## The mean nearest-neighbour distance, maximum zone-centre phonon frequency without LO shift, minimum optical phonon frequency and density of crystals that contain platinum

This table lists the mean nearest-neighbour distance, maximum zone-centre phonon frequency without LO shift, minimum optical phonon frequency and density of 9 crystals that contain platinum. All values were calculated with r2SCAN in the unnamed plane-wave code.

```
crystal                mean nearest-neighbour distance (Å)  max. phonon at Γ, no LO shift (cm⁻¹)  min. optical phonon at Γ (cm⁻¹)  density (g/cm³)
PtGeAs (half-Heusler)                               2.6279                                 158.6                            155.6             10.2
Na2PtO2 (Immm)                                      2.1549                                 557.6                            138.5              6.7
PtMo (P4/mmm)                                       2.7075                                 186.7                            129.9             16.0
Li2CdPt (F-43m)                                     2.7377                                 361.4                            128.8              8.4
PdPtGe (I-4m2)                                      2.5282                                 222.7                            122.2             12.6
ZnPt (WC type)                                      2.6266                                 234.6                            121.6             14.9
Al3CuPt (P3m1)                                      2.4778                                 376.8                            117.3              7.3
CoPt7 (Fm-3m)                                       2.7651                                 205.6                             76.4             19.8
Cu2PtW (P4/mmm)                                     2.6472                                 198.1                             56.2             15.2
```

The density and the mean nearest-neighbour distance tend to rise together in this table. A crystal with a higher density will most often have a larger mean nearest-neighbour distance. A few may break the pattern. Here is a case that breaks the rule. ZnPt has a density of 14.9 g/cm³, Li2CdPt one of 8.4 g/cm³. So the density is higher for ZnPt. Its mean nearest-neighbour distance is 2.6266 Å, though, and that is smaller than 2.7377 Å for Li2CdPt. For CoPt7 the mean nearest-neighbour distance is 2.7651 Å. No crystal in the table goes above that. For Na2PtO2 it is 2.1549 Å, and none goes below.